## Crystals of space group Pm that contain sulfur: lattice parameter b, volume per atom and bulk modulus

The following 14 crystals of space group Pm that contain sulfur were calculated with SevenNet-l3i5 in SevenNet 0.13.0, and the table gives their lattice parameter b, volume per atom and bulk modulus.

```
crystal        b (Å)  volume per atom (Å³)  bulk modulus (GPa)
SrPbS2O6      5.4047                 15.23                42.4
ZnCd3Te2SeS   4.4106                 30.23                42.8
Cd3HgSeS3     4.2610                 27.35                50.9
Zn7HgSe7S     4.0654                 24.10                55.6
Ge3SnTe2S2    4.0601                 27.06                20.7
Zn7HgSe4S4    3.9962                 22.77                60.2
Zn7HgSeS7     3.9146                 21.48                63.5
Cu4BiAs3S4    3.8937                 20.91                55.5
Zn7HgS8       3.8899                 21.05                64.9
MgZn7S8       3.8731                 20.62                66.1
Zn6Be2TeSeS6  3.8349                 20.39                67.1
In2Ag2S3O     3.7194                 20.94                34.9
Zn3CdSO3      3.5088                 15.54                79.6
Fe2TeS3       3.4610                 15.49               114.9
```

The bulk modulus ranges from 20.7 GPa for Ge3SnTe2S2 to 114.9 GPa for Fe2TeS3. Crystals with a higher bulk modulus tend to have a smaller lattice parameter b, though not in every case. The tendency does not hold for Zn7HgSe4S4 compared with In2Ag2S3O. With a higher bulk modulus (60.2 GPa, against 34.9 GPa for In2Ag2S3O), Zn7HgSe4S4 has a larger lattice parameter b, 3.9962 Å against 3.7194 Å.